## Calculated band gaps of crystals that contain oxygen

This table holds calculated band gaps for 9 crystals that contain oxygen. The method is PBE, and the program is GPAW. Structural relaxation used a different method, PBEsol. Unlike the other columns, mean atomic mass is taken from the formula rather than calculated.

| crystal | structure | mean atomic mass (u) | band gap (eV) |
|---|---|---|---|
| Ba2SnPbO6 | Fm-3m | 69.7 | 0.000 |
| HfTiWMoO8 | Pm | 52.8 | 0.000 |
| TaPb2BiO6 | Pmna | 90.0 | 0.000 |
| CaCdO2 | P4/mmm | 46.1 | 0.454 |
| AlFe2BiO6 | R3 | 44.4 | 0.518 |
| TaVO5 | Cm | 44.6 | 1.642 |
| MgGaInO4 | R3m | 39.0 | 2.158 |
| Li8SiO6 | P6_3cm | 12.0 | 4.690 |
| Y2Si2O7 | C2/m | 31.5 | 5.012 |

The band gap is mostly smaller where the mean atomic mass is higher. TaVO5 and AlFe2BiO6 break the pattern. The mean atomic mass of TaVO5 is higher (44.6 u against 44.4 u), but its band gap is larger (1.642 eV against 0.518 eV).